# A table of density of states near the Fermi level and density for crystals of space group P6_3/mmc

The table below lists the density of states near the Fermi level and density of 8 crystals of space group P6_3/mmc. All values were calculated with optB88-vdW using SIESTA.

| crystal | DOS within 0.2 eV of the Fermi level (states/eV per atom) | density (g/cm³) |
|---|---|---|
| Hf2GaC | 0.306 | 11.1 |
| InCu2 | 0.209 | 8.6 |
| InAu2 | 0.302 | 14.1 |
| TaO2 | 0.876 | 9.5 |
| NaSb | 0.731 | 3.3 |
| InAg2 | 0.271 | 9.2 |
| NbO2 | 0.770 | 5.6 |
| Pt | 1.893 | 20.4 |

The density ranges from 3.3 g/cm³ for NaSb to 20.4 g/cm³ for Pt. For these crystals the density of states near the Fermi level does not follow the density in any clear way. A clear trend appears in InCu2 8.6 g/cm³, InAg2 9.2 g/cm³, InAu2 14.1 g/cm³, where only one element changes down a group: the density increases from each crystal to the next.